## Table of effective hole mass and effective electron mass: crystals of three elements

Using CP2K at the PBE+D3(BJ) level, I obtained the effective hole mass and effective electron mass of 14 crystals of three elements, as listed below. I took the crystal structures from earlier relaxations with PBE. I did not calculate the mean atomic mass. It is fixed by the chemical formula alone.

```
crystal,structure,hole mass (mₑ),mean atomic mass (u),electron mass (mₑ)
SrMg2Bi2,P-3m1,0.097,111,0.04
Ag2IBr,C2/m,0.549,106,0.18
GaIn4P5,R3m,0.104,68,0.04
Al4SbAs3,P-43m,0.191,57,0.13
Al4GaAs5,R3m,0.186,55,0.09
Cu7AgO4,R-3m,0.610,51,1.10
CsK3Cl4,R-3m,1.845,49,0.44
GaAlP2,R3m,0.293,40,0.39
SrMg2P2,P-3m1,0.332,40,0.38
MgZn5O6,P31m,0.564,37,0.18
B4SbP3,P-43m,0.284,32,0.29
Mg6SeS5,P3m1,0.722,32,0.25
Si3Ge3N8,Pm,1.196,30,0.40
Mg3Al2S6,Pnnm,0.999,29,0.26
```

Crystals with a larger effective hole mass mostly have a larger effective electron mass as well. I note an exception in Mg6SeS5 and GaAlP2: Mg6SeS5 has the larger effective hole mass (0.722 mₑ, against 0.293 mₑ for GaAlP2), while its effective electron mass of 0.25 mₑ is smaller than the 0.39 mₑ of GaAlP2.